**Formation energy and band gap in crystals that contain rubidium**

This table covers 12 crystals that contain rubidium. Its columns hold the formation energy and band gap, which we obtain from r2SCAN+D3(BJ) calculations in VASP.

\begin{tabular}{lrr}
\hline
crystal & formation energy (eV/atom) & band gap (eV) \\
\hline
Rb3Au3Sb2 (R-3m) & -0.53 & 1.33 \\
Rb3KSe2Br6Cl6 (R3m) & -1.30 & 2.26 \\
RbK2Au3Sb2 (R3m) & -0.51 & 1.25 \\
RbKSeBr3Cl3 (R3m) & -1.29 & 2.23 \\
Rb2KAu3Sb2 (R-3m) & -0.51 & 1.33 \\
RbK3Se2Br6Cl6 (R3m) & -1.28 & 2.20 \\
Rb2CdCl2F2 (P4/mmm) & -2.36 & 4.08 \\
RbN3 (P4/mmm) & -0.25 & 4.24 \\
CsRb2I3 (P-3m1) & -1.93 & 4.32 \\
Rb2CaH2Cl2 (P4/mmm) & -1.49 & 4.19 \\
Cs2RbI3 (P-3m1) & -1.95 & 4.43 \\
RbAu5 (P6/mmm) & -0.19 & 0.00 \\
\hline
\end{tabular}

Crystals with a larger band gap mostly have a lower formation energy. The tendency fails for RbN3 against RbKSeBr3Cl3: the band gap of RbN3 is larger (4.24 eV versus 2.23 eV), and still its formation energy is higher (-0.25 eV/atom versus -1.29 eV/atom).

The band gap is largest for Cs2RbI3 and smallest for RbAu5: 4.43 eV against 0.00 eV. Splitting the table, we find a mean band gap of 0.98 eV among the 4 crystals that contain gold and 3.49 eV among the remaining ones.